We calculated the formation energy and effective hole mass of 12 crystals of three elements with LDA, using GPAW 26.7.0. The results are listed below. No calculation is needed for the mean atomic mass, since the formula determines it.

| crystal | structure | formation energy (eV/atom) | hole mass (mₑ) | mean atomic mass (u) |
|---|---|---|---|---|
| NaPO3 | R-3c | -2.0011 | 1.672 | 20.39 |
| Mg8SeS7 | P3m1 | -1.4808 | 0.693 | 31.11 |
| Mg6SbAs3 | Cm | -0.5601 | 0.160 | 49.24 |
| Ta3VO10 | Pm | -2.9748 | 2.321 | 53.84 |
| TiNiGe | half-Heusler | -0.7849 | 0.884 | 59.73 |
| CsKO | half-Heusler | -1.2141 | 2.054 | 62.67 |
| TiPdGe | half-Heusler | -0.6928 | 0.819 | 75.64 |
| GaInSe3 | Cm | -0.4550 | 0.644 | 84.29 |
| GaCuTe2 | I-42d | -0.2518 | 0.105 | 97.12 |
| PbSnS2 | P2_1/c | -0.5808 | 0.268 | 97.51 |
| WSeS | P-3m1 | -0.8199 | 0.772 | 98.29 |
| TiCoBi | half-Heusler | -0.4357 | 0.673 | 105.26 |

GaCuTe2 has the highest formation energy in the table, -0.2518 eV/atom, and Ta3VO10 has the lowest formation energy, -2.9748 eV/atom. Crystals with a higher formation energy mostly have a smaller effective hole mass. TiNiGe and Mg8SeS7 go against this tendency. TiNiGe has the higher formation energy (-0.7849 eV/atom against -1.4808 eV/atom), yet its effective hole mass is larger: 0.884 mₑ against 0.693 mₑ. TiCoBi is another exception: it has the higher formation energy (-0.4357 eV/atom against -0.5601 eV/atom for Mg6SbAs3), yet its effective hole mass is larger (0.673 mₑ against 0.160 mₑ). The mean formation energy is -2.0633 eV/atom among the 3 crystals that contain oxygen and -0.6735 eV/atom among the rest.